## Computed work function and density of states near the Fermi level for single layers

For this table we took 11 single layers and ran MS2 calculations in GPAW 26.7.0 to get their work function and density of states near the Fermi level. All the crystal structures had been relaxed beforehand with PBE, and those were the structures the calculations used.

```
crystal  work function (eV)  DOS within 0.2 eV of the Fermi level (states/eV per atom)
TaBiSe4                 5.6                                                       0.28
HfSnTe4                 5.4                                                       0.30
ZrReSe4                 5.5                                                       0.32
TiReSe4                 5.4                                                       0.34
TaWS4                   6.0                                                       0.39
ReMoS4                  4.6                                                       0.54
TaMoSe4                 5.6                                                       0.55
GeSnTe4                 5.2                                                       0.60
NbMoTe4                 5.1                                                       0.66
TaMoTe4                 5.1                                                       0.67
PtWTe4                  4.3                                                       0.77
```

- The largest work function in the table belonged to TaWS4 (6.0 eV), and the smallest work function belonged to PtWTe4 (4.3 eV).
- We saw density of states near the Fermi level run against work function in the main, so that a larger work function usually went with a lower density of states near the Fermi level.
- Take TaWS4 and HfSnTe4. TaWS4 had a larger work function (6.0 eV vs. 5.4 eV) but a higher density of states near the Fermi level (0.39 states/eV per atom vs. 0.30 states/eV per atom), which went against the trend.
- Another case like that was TaMoSe4 versus TiReSe4. The work function of TaMoSe4 came out at 5.6 eV and that of TiReSe4 at 5.4 eV, so TaMoSe4 was ahead there, but the density of states near the Fermi level of TaMoSe4 was higher at 0.55 states/eV per atom, compared with 0.34 states/eV per atom for TiReSe4.
- When we split the table, the 4 crystals that contain tantalum averaged a work function of 5.6 eV and the rest one of 5.1 eV.